## Density and minimum direct gap of crystals that contain phosphorus

The table lists the density and minimum direct gap of 14 crystals that contain phosphorus, calculated with PBEsol in VASP 6.6.1.

```
crystal            density (g/cm³)  minimum direct gap (eV)
Al3GaB2P6 (P31m)             2.900                    1.312
InPO4 (Pnma)                 4.656                    3.038
In8AsP7 (Cm)                 4.853                    0.477
Li4PC2N3 (Amm2)              1.442                    2.104
ScP (zinc blende)            2.490                    1.506
AlGa2In3P6 (P31m)            4.244                    0.961
Mg6As3P (R-3m)               2.915                    0.746
Ga2InP3 (R3)                 4.416                    0.909
Zr7P4O8 (P-1)                4.938                    0.766
Ga3In3Sb2P4 (Cm)             5.021                    0.170
Al2Ga5As5P2 (R3m)            4.526                    0.864
Ga6SbAs2P3 (Cm)              4.872                    0.263
Al3Ga2In3P8 (Cm)             3.821                    1.368
Ba4P2ClF (C2/m)              4.373                    0.987
```

Compared pair by pair, the crystal whose minimum direct gap is larger usually has the lower density. InPO4 and Mg6As3P go against this tendency. InPO4 has the larger minimum direct gap (3.038 eV against 0.746 eV), yet its density is higher: 4.656 g/cm³ against 2.915 g/cm³. The density is highest for Ga3In3Sb2P4, at 5.021 g/cm³, and lowest for Li4PC2N3, at 1.442 g/cm³. Keep in mind that such calculations do not show whether a crystal can be made. Some of the crystals listed exist only on paper.